# On the band gaps of crystals that contain barium

For 7 crystals that contain barium, the band gaps were calculated in FLEUR MaX-R8.1 with PBE, and the table collects the results. The structures had been relaxed beforehand with LDA. The mean atomic mass was derived from the formula rather than computed.

```
crystal,structure,band gap (eV),mean atomic mass (u)
BaSrPb2O6,P4/mmm,0.000,73.5
Ba2ZrPbO6,P4/mmm,1.760,66.9
Ba2AgAuSb2,P-6m2,0.000,137.2
BaZr2PbO6,Pmm2,3.537,62.3
BaCdAsF,P4/nmm,0.979,85.9
BaZr2PbO6,Pm,3.396,62.3
BaClF,half-Heusler,6.186,63.9
```

Crystals with a higher mean atomic mass mostly had a smaller band gap. BaClF and BaZr2PbO6 (Pm) went against this. BaClF had the higher mean atomic mass, 63.9 u against 62.3 u, but its band gap, 6.186 eV, was larger than the 3.396 eV of BaZr2PbO6 (Pm).